**Calculated minimum direct gap and ionisation energy for films that contain arsenic**

For 10 films that contain arsenic we calculated the minimum direct gap and ionisation energy with WC, using SIESTA 5.4.2, and the results are collected in the following table. We took the crystal structures as relaxed beforehand with PBEsol.

```
crystal           crystal structure    film  minimum direct gap (eV)  ionisation energy (eV)
NaSrAs(10-10)                 P-62m  13.5 Å                      0.7                     2.2
BaCdAsF(100)                 P4/nmm   6.6 Å                      0.9                     3.4
CaCd2As2(11-20)               P-3m1   4.4 Å                      1.3                     4.7
InAs(10-10)                wurtzite  11.2 Å                      0.7                     4.9
Ga5As4P(11-20)                  R3m   7.9 Å                      1.6                     5.0
Ga5SbAs4(11-20)                 R3m   4.1 Å                      1.7                     5.1
GaAs(11-20)                wurtzite   8.0 Å                      1.7                     5.2
Al3Ga2InAs6(010)                 Cm   6.1 Å                      0.4                     5.2
AlGa4AsP4(11-20)                R3m   5.8 Å                      0.4                     5.3
Ga3AlAs4(11-20)                P3m1   6.0 Å                      0.9                     5.3
```

Ga5SbAs4(11-20) (5.1 eV) and Al3Ga2InAs6(010) (5.2 eV) match closely in ionisation energy. In minimum direct gap they are clearly apart, with 1.7 eV and 0.4 eV. Knowing the ionisation energy of a crystal here tells us little about its minimum direct gap. Taking only the 3 crystals that contain aluminium, we get a mean minimum direct gap of 0.6 eV. The other crystals give 1.2 eV.